Calculated Young's modulus, bulk modulus and transverse speed of sound for crystals that contain aluminium

Calculated with PET-OMAD-S in UPET: Young's modulus, bulk modulus and transverse speed of sound for 10 crystals that contain aluminium.

```json
[
  {"crystal": "SrAl4", "structure": "I4/mmm", "Young's modulus (GPa)": 37.0, "bulk modulus (GPa)": 52, "transverse speed of sound (km/s)": 2.119},
  {"crystal": "Al2GaCu3S6", "structure": "C2/m", "Young's modulus (GPa)": 55.7, "bulk modulus (GPa)": 78, "transverse speed of sound (km/s)": 2.303},
  {"crystal": "Al2In2Sb3As", "structure": "Fmm2", "Young's modulus (GPa)": 62.8, "bulk modulus (GPa)": 50, "transverse speed of sound (km/s)": 2.203},
  {"crystal": "Al3GaSb3P", "structure": "Pm", "Young's modulus (GPa)": 73.3, "bulk modulus (GPa)": 56, "transverse speed of sound (km/s)": 2.584},
  {"crystal": "Al4Sb2AsP", "structure": "Pmm2", "Young's modulus (GPa)": 82.7, "bulk modulus (GPa)": 61, "transverse speed of sound (km/s)": 2.932},
  {"crystal": "AlGaAsP", "structure": "Pm", "Young's modulus (GPa)": 101.1, "bulk modulus (GPa)": 73, "transverse speed of sound (km/s)": 3.192},
  {"crystal": "Al4Ga3As2P5", "structure": "R3m", "Young's modulus (GPa)": 106.4, "bulk modulus (GPa)": 77, "transverse speed of sound (km/s)": 3.455},
  {"crystal": "AlCuAg", "structure": "Imma", "Young's modulus (GPa)": 142.1, "bulk modulus (GPa)": 111, "transverse speed of sound (km/s)": 2.683},
  {"crystal": "Al3NiPtRh", "structure": "P4mm", "Young's modulus (GPa)": 153.2, "bulk modulus (GPa)": 177, "transverse speed of sound (km/s)": 2.469},
  {"crystal": "Al3Ir", "structure": "Pmm2", "Young's modulus (GPa)": 155.3, "bulk modulus (GPa)": 151, "transverse speed of sound (km/s)": 2.718}
]
```

On the whole, Young's modulus follows bulk modulus: the higher the bulk modulus, the higher the Young's modulus, with exceptions. Compare Al2GaCu3S6 and Al4Sb2AsP. Al2GaCu3S6 has a higher bulk modulus (78 GPa vs 61 GPa), but its Young's modulus is lower: 55.7 GPa vs 82.7 GPa. With bulk modulus at 78 GPa for Al2GaCu3S6 and 77 GPa for Al4Ga3As2P5, Young's modulus still separates them: 55.7 GPa and 106.4 GPa.